**Table of density and lattice parameter a for crystals with the spinel structure**

The following table holds calculated density and lattice parameter a for 17 crystals with the spinel structure. We run all calculations with CHGNet 0.3.0 in the chgnet package.

```
crystal   density (g/cm³)  a (Å)
MgCr2O4             4.177   8.49
Mn2ZnTe4            5.859  11.58
Cr2CdSe4            5.511  10.87
CuRh2Se4            6.912  10.40
Co2CuS4             4.807   9.49
Ni2CuO4             5.833   8.23
CaBi2O4             6.944  10.00
Cr2CuSe4            5.678  10.42
Co2NiS4             4.986   9.33
ZnRh2O4             6.873   8.65
ZnNi2O4             5.676   8.33
ZnCr2S4             3.922  10.03
MgFe2O4             4.255   8.55
GeFe2O4             5.327   8.52
CdAl2O4             5.039   8.47
Y2CdSe4             4.870  11.82
Cr2HgS4             5.207  10.34
```

At the top of the range for lattice parameter a stands Y2CdSe4 with 11.82 Å. At the bottom stands Ni2CuO4 with 8.23 Å. Sorting by density does not bring the lattice parameter a values into any clear order. A mean lattice parameter a of 8.66 Å holds for the 8 crystals that contain oxygen, against 10.48 Å for the remaining ones.